Crystals of space group Pm: density, volume per atom and formation energy

Values of density, volume per atom and formation energy were computed with r2SCAN in VASP for 16 crystals of space group Pm. They are listed below. Unlike the other columns, the mean atomic mass is not calculated but taken from the formula.

| crystal | mean atomic mass (u) | density (g/cm³) | volume per atom (Å³) | formation energy (eV/atom) |
|---|---|---|---|---|
| Hf6CN3 | 112.5 | 13.365 | 13.98 | -1.52 |
| PdPt3Ge4 | 122.8 | 12.452 | 16.37 | -0.48 |
| Hf5Pt3Si8 | 106.4 | 10.828 | 16.32 | -0.64 |
| Ni2Pd4GeSn2 | 94.8 | 10.075 | 15.62 | -0.35 |
| Hf2SiPbO8 | 60.0 | 8.589 | 11.60 | -2.80 |
| AlCu2Ag | 65.5 | 7.866 | 13.82 | -0.01 |
| Zr2HfNbSi4 | 70.8 | 6.982 | 16.83 | -0.85 |
| Zn6WMoN8 | 49.0 | 6.674 | 12.19 | -0.42 |
| ZnSnN2 | 53.0 | 6.481 | 13.59 | -0.07 |
| Bi4Se4ICl3 | 115.4 | 6.050 | 31.68 | -0.70 |
| Sb2As2Te3Se3 | 101.3 | 6.013 | 27.98 | 0.05 |
| Sc2GaInN4 | 41.3 | 4.931 | 13.91 | -1.12 |
| AlIn3SbAsP2 | 78.8 | 4.813 | 27.17 | -0.34 |
| ZnAl2GeN4 | 31.0 | 4.715 | 10.92 | -0.98 |
| Si3Ge3Sn2 | 67.4 | 4.559 | 24.57 | 0.11 |
| Al5GaSb4As2 | 70.1 | 4.300 | 27.08 | -0.35 |

For most crystals in the table, a higher mean atomic mass corresponds to a larger volume per atom. Hf6CN3 has a higher mean atomic mass than Al5GaSb4As2 (112.5 u against 70.1 u), but its volume per atom is smaller (13.98 Å³ against 27.08 Å³). PdPt3Ge4 and Sb2As2Te3Se3 form another exception. Although PdPt3Ge4 has a higher mean atomic mass than Sb2As2Te3Se3 (122.8 u and 101.3 u), the volume per atom of PdPt3Ge4 (16.37 Å³) is smaller than that of Sb2As2Te3Se3 (27.98 Å³). Separating the 3 crystals that contain arsenic from the others gives mean volumes per atom of 27.41 Å³ and 16.26 Å³, respectively.